**Films that contain germanium: work function, density of states near the Fermi level and mean nearest-neighbour distance**

The table lists 8 films that contain germanium. For each, it gives the work function, density of states near the Fermi level and mean nearest-neighbour distance. All values were calculated with PBEsol in the unnamed plane-wave code.

| crystal | crystal structure | film | work function (eV) | DOS within 0.2 eV of the Fermi level (states/eV per atom) | mean nearest-neighbour distance (Å) |
|---|---|---|---|---|---|
| MoGeO2(11-20) | R-3m | 5.6 Å | 4.206 | 0.279 | 2.0259 |
| HfTiSiGe(010) | Pm | 16.5 Å | 3.848 | 0.455 | 2.5368 |
| HfTiSi2Ge2(110) | F222 | 6.4 Å | 4.643 | 0.478 | 2.4949 |
| CoNiSiGe(010) | P2_1/m | 8.1 Å | 4.657 | 0.574 | 2.2448 |
| Sc5GeTe4(110) | I4/m | 12.9 Å | 3.363 | 0.639 | 2.7360 |
| GeSb2Te4(10-11) | R-3m | 7.3 Å | 4.861 | 0.660 | 2.8171 |
| WSiGe(100) | I4mm | 6.5 Å | 4.911 | 0.735 | 2.5741 |
| TiGe2(100) | Fddd | 6.2 Å | 4.078 | 0.876 | 2.5425 |

There is a trend here. Where the mean nearest-neighbour distance is larger, the density of states near the Fermi level is mostly higher as well. HfTiSiGe(010) and CoNiSiGe(010) break this trend. HfTiSiGe(010) has the larger mean nearest-neighbour distance of the two, 2.5368 Å against 2.2448 Å. Yet its density of states near the Fermi level is lower: 0.455 states/eV per atom against 0.574 states/eV per atom. GeSb2Te4(10-11) has the largest mean nearest-neighbour distance in the table, at 2.8171 Å. MoGeO2(11-20) has the smallest, at 2.0259 Å. HfTiSiGe(010) and TiGe2(100) are close in mean nearest-neighbour distance, with 2.5368 Å and 2.5425 Å. They differ clearly in density of states near the Fermi level. The values are 0.455 states/eV per atom and 0.876 states/eV per atom.